The band gap and formation energy of crystals of three elements

Using r2SCAN in VASP 6.6.1, I worked out the band gap and formation energy for 14 crystals of three elements, and these calculated values make up the table below.

```
crystal     structure  band gap (eV)  formation energy (eV/atom)
Pt2SeO         P4/mmm            0.0                        0.34
ScTaO4           P2/c            4.6                       −3.51
MgZnS2         P4/mmm            0.2                       −1.17
Sn2TeSe        P4/mmm            0.0                       −0.30
Co2Pd3Si10       Immm            0.0                       −0.27
NbV3Si4          Pmmm            0.0                       −0.30
CsPbBr3          Pnma            3.3                       −1.62
K3MoF6          Fm-3m            2.3                       −2.88
Rb2SnI6         Fm-3m            0.4                       −1.17
NaGeI3            R3m            1.2                       −0.81
Al4NiRu          R-3m            0.0                       −0.40
NaCuAs       P6_3/mmc            0.0                       −0.30
WSO6             Cmmm            1.3                       −1.29
LiYO2        P6_3/mmc            3.9                       −3.12
```

Crystals whose band gap is larger mostly turn out to have a lower formation energy. NaGeI3 goes against this. Its band gap is larger than that of MgZnS2 (1.2 eV against 0.2 eV), yet its formation energy is higher (−0.81 eV/atom against −1.17 eV/atom). Taking the 4 crystals that contain oxygen on their own gives a mean band gap of 2.4 eV, while the rest of the table averages 0.7 eV.